# Table of density of states near the Fermi level and degree of spin polarisation near the Fermi level for crystals of space group P2/m

For 12 crystals of space group P2/m, we worked out the density of states near the Fermi level and degree of spin polarisation near the Fermi level. The method was PBEsol, and the program was VASP 6.6.1. The table shows the values. Some of these crystals exist only on paper. The calculations do not show whether all of them can be made.

\begin{tabular}{lrr}
\hline
crystal & DOS within 0.2 eV of the Fermi level (states/eV per atom) & degree of spin polarisation (\%) \\
\hline
LiScVS4 & 0.54 & 92 \\
Co4CuPdPt2 & 1.11 & 69 \\
ZrTiCr2N4 & 0.26 & 64 \\
Ni2AgAu & 1.09 & 60 \\
FeCo2Pt & 0.92 & 59 \\
Co8PdRu & 1.27 & 42 \\
CrNiPdPt & 1.34 & 37 \\
Fe5CoNi4 & 0.79 & 34 \\
Fe7Co & 0.89 & 27 \\
MnCr3Se4 & 0.75 & 17 \\
MnReS4 & 0.36 & 15 \\
Fe2NiIr & 1.24 & 0 \\
\hline
\end{tabular}

The highest density of states near the Fermi level belongs to CrNiPdPt, with 1.34 states/eV per atom. The lowest density of states near the Fermi level belongs to ZrTiCr2N4, with 0.26 states/eV per atom. The density of states near the Fermi level does not tell us much about the degree of spin polarisation near the Fermi level in this table. There is no clear pattern. We split the table into two groups. The 3 crystals that contain palladium have a mean density of states near the Fermi level of 1.24 states/eV per atom. The others average 0.76 states/eV per atom.